The following table gives calculated values of gap between filled and empty levels and substitution energy for 6 point defects in crystals that contain selenium. All values were obtained with r2SCAN in the unnamed code.

```
crystal,crystal structure,defect,gap between filled and empty levels (eV),substitution energy (eV)
ZnAg2GeSe4,I-4,"Sn-doped, cell of 40 atoms",0.63,-0.29
Ga4SnSb2Se,I-42m,"Bi-doped, cell of 40 atoms",0.18,0.49
IrSnSe,P2_1/c,"In-doped, cell of 36 atoms",0.00,0.66
GaInSe2,–,"Pb-doped, sheet, cell of 32 atoms",0.60,1.36
Cu2GeSe2S,Cmc2_1,"N-doped, cell of 36 atoms",0.00,1.41
MgZnSe2,R-3m,"P-doped, cell of 52 atoms",0.00,2.35
```

A larger gap between filled and empty levels is, for the most part, accompanied by a lower substitution energy. Pb-doped GaInSe2 departs from this tendency. Its gap between filled and empty levels is larger than that of Bi-doped Ga4SnSb2Se (0.60 eV against 0.18 eV), yet its substitution energy is higher (1.36 eV against 0.49 eV).

Only neutral defects are treated here, and their energies are referenced to the pure elements with which atoms are exchanged.